## Formation energy, effective electron mass and density for a set of crystals of three elements

The data cover 9 crystals of three elements. For each one the table gives the formation energy, effective electron mass and density. We calculated them with PBEsol, using CP2K.

\begin{tabular}{lrrr}
\hline
crystal & formation energy (eV/atom) & electron mass (mₑ) & density (g/cm³) \\
\hline
ZrHfO4 (P-4m2) & -3.6080 & 0.82 & 8.5 \\
LaAlO3 (Imma) & -3.3526 & 0.51 & 6.5 \\
ScInO3 (R3c) & -2.5953 & 0.39 & 5.6 \\
Ca4IBr7 (Cm) & -2.1860 & 0.62 & 3.5 \\
VSbO4 (P4/nbm) & -1.8463 & 0.76 & 5.4 \\
K3IBr2 (P-6m2) & -1.7853 & 0.36 & 2.9 \\
RbAgBr2 (P-3m1) & -1.0815 & 0.28 & 4.8 \\
BaMgTe4 (P2\_1/c) & -0.7523 & 0.36 & 5.2 \\
HfSiC2 (P3m1) & -0.1029 & 0.31 & 7.4 \\
\hline
\end{tabular}

The highest formation energy belongs to HfSiC2 (-0.1029 eV/atom). The lowest formation energy belongs to ZrHfO4 (-3.6080 eV/atom). In most cases, the effective electron mass is smaller where the formation energy is higher. This is a tendency, not a rule. VSbO4 is an exception. Its formation energy is higher than that of LaAlO3 (-1.8463 eV/atom against -3.3526 eV/atom). Yet its effective electron mass is larger: 0.76 mₑ against 0.51 mₑ. For the 4 crystals that contain oxygen, the formation energy averages -2.8506 eV/atom. For the remaining crystals it averages -1.1816 eV/atom.